**Crystals that contain manganese: maximum atomic spin moments**

This log entry collects the maximum atomic spin moments of 7 crystals that contain manganese, calculated at the TPSS level in Quantum ESPRESSO 7.5. No relaxation was part of these runs. The structures had already been relaxed with PBE. For reference, the mean atomic mass is read off the formula rather than calculated. Not all of these crystals are known to be makeable, and calculations like these cannot tell. Some are paper crystals only.

```
crystal             max. spin moment of an atom (μB)  mean atomic mass (u)
CsMnI3 (P6_3/mmc)                                4.5                113.71
MnCd2Rh (Heusler)                                4.0                 95.67
KMnI3 (P6_3/mmc)                                 4.5                 94.95
MnFe2Ni7Pd2 (Pmm2)                               3.6                 65.86
MnZn2Cd3O6 (Cm)                                  3.8                 51.58
Sr2HfMnO6 (P4/mmm)                               2.5                 50.47
LiMnO2 (Pmmn)                                    3.1                 23.47
```

There is a general tendency for a larger maximum atomic spin moment to come with a higher mean atomic mass. Compared with MnCd2Rh, KMnI3 has a larger maximum atomic spin moment, 4.5 μB against 4.0 μB, and nevertheless a lower mean atomic mass, 94.95 u against 95.67 u. Mean maximum atomic spin moment: 3.1 μB for the 3 crystals that contain oxygen, 4.2 μB for all others.